# Computed outward shift of the neighbours and maximum gap near the Fermi level for oxygen vacancies in crystals that contain oxygen

The table below lists the calculated outward shift of the neighbours and maximum gap near the Fermi level of 19 oxygen vacancies in crystals that contain oxygen. All values were obtained with PBEsol in Quantum ESPRESSO.

\begin{tabular}{lrrrr}
\hline
crystal & crystal structure & defect & mean outward shift of neighbours (Å) & max. gap near the Fermi level (eV) \\
\hline
K2TaNbO6 & Amm2 & O vacancy (site 4 of 5), cell of 29 atoms & 0.16 & 2.057 \\
BaTi2PbO6 & Amm2 & O vacancy (site 2 of 4), cell of 29 atoms & 0.14 & 1.617 \\
WO3 & P4/nmm & O vacancy (next to 2 W), −1\% biaxial strain in the (001) plane, cell of 31 atoms & 0.13 & 1.113 \\
La2O3 & P-3m1 & O vacancy (4-fold site), +1.5\% biaxial strain in the (0001) plane, cell of 29 atoms & 0.08 & 2.981 \\
KNbO3 & Amm2 & O vacancy (5-fold site), cell of 29 atoms & 0.06 & 1.699 \\
Ta3NbO10 & P1 & O vacancy (site 8 of 10), cell of 27 atoms & 0.01 & 2.105 \\
LaAlO3 & Imma & O vacancy (site 1 of 2), cell of 39 atoms & 0.00 & 2.210 \\
NaCoO2 & R-3m & O vacancy, cell of 27 atoms & -0.04 & 0.813 \\
InGaZnO4 & Imma & O vacancy (next to 1 Ga, 2 In and 1 Zn), cell of 27 atoms & -0.07 & 0.725 \\
Ba3TiAl2O8 & Cm & O vacancy (site 8 of 8), cell of 27 atoms & -0.08 & 1.506 \\
Mg2CdO3 & I4/mmm & O vacancy (next to 4 Cd and 2 Mg), cell of 29 atoms & -0.09 & 1.516 \\
MgZn3O4 & P3m1 & O vacancy (site 2 of 4), cell of 31 atoms & -0.10 & 1.111 \\
Hf3TiO8 & P-43m & O vacancy (4-fold site), cell of 23 atoms & -0.14 & 2.490 \\
LiO & P6\_3/mmc & O vacancy, cell of 31 atoms & -0.16 & 2.302 \\
SiGeSn2O8 & Immm & O vacancy (next to 1 Ge, 1 Si and 1 Sn), cell of 23 atoms & -0.18 & 1.639 \\
SiO2 & I-4m2 & O vacancy (site 3 of 3), cell of 29 atoms & -0.26 & 4.853 \\
SiGeO4 & C222\_1 & O vacancy (site 2 of 2), cell of 23 atoms & -0.28 & 4.533 \\
Ga2Cd3O6 & R3m & O vacancy (site 2 of 6), cell of 32 atoms & -0.30 & 0.546 \\
RbNaH2O2 & Pm & O vacancy (6-fold site), cell of 35 atoms & -1.08 & 2.391 \\
\hline
\end{tabular}

The outward shift of the neighbours does not follow the maximum gap near the Fermi level in any evident way across this set. Among these crystals, the O vacancy in SiO2 has the largest maximum gap near the Fermi level at 4.853 eV, while the O vacancy in Ga2Cd3O6 has the smallest at 0.546 eV.